The table below gives distance to the site's neighbours and change in volume per atom for 11 point defects in crystals that contain cadmium. All values were obtained from SevenNet-l3i5 calculations carried out in SevenNet 0.13.0.

| crystal | crystal structure | defect | mean distance to neighbours (Å) | change in volume (%) |
|---|---|---|---|---|
| MgCd5Te3Se3 | P3m1 | P-doped, cell of 36 atoms | 2.5197 | -1.649 |
| ZnCd5Te5Se | P3m1 | As-doped, cell of 36 atoms | 2.6168 | -1.031 |
| LiCd | WC type | Ga-doped, cell of 36 atoms | 2.9989 | -0.517 |
| Zn3CdTeS3 | P3m1 | Cl-doped, cell of 32 atoms | 2.7658 | -0.468 |
| ZnCd3O4 | P-43m | Li-doped, cell of 32 atoms | 2.0667 | -0.315 |
| KCd4P3 | R-3m | 6.25% Ag, −3% biaxial strain in the (0001) plane | 2.4671 | -0.262 |
| Ti2CdPb | Pmmm | In-doped, cell of 32 atoms | 3.0326 | 0.340 |
| Al2CdS4 | spinel | 6.25% Mg | 2.5819 | 0.491 |
| CdZnS2 | P3m1 | Se-doped, cell of 36 atoms | 2.5780 | 0.840 |
| Mg3Zn2CdO6 | P3m1 | F-doped, cell of 36 atoms | 2.3657 | 1.782 |
| ZnCdHgS3 | P3m1 | 16.7% Sb | 2.6841 | 5.707 |

The data give no clear sign that the distance to the site's neighbours depends on the change in volume per atom. The 3 crystals that contain tellurium have a mean change in volume per atom of -1.049 %, the others one of 1.008 %.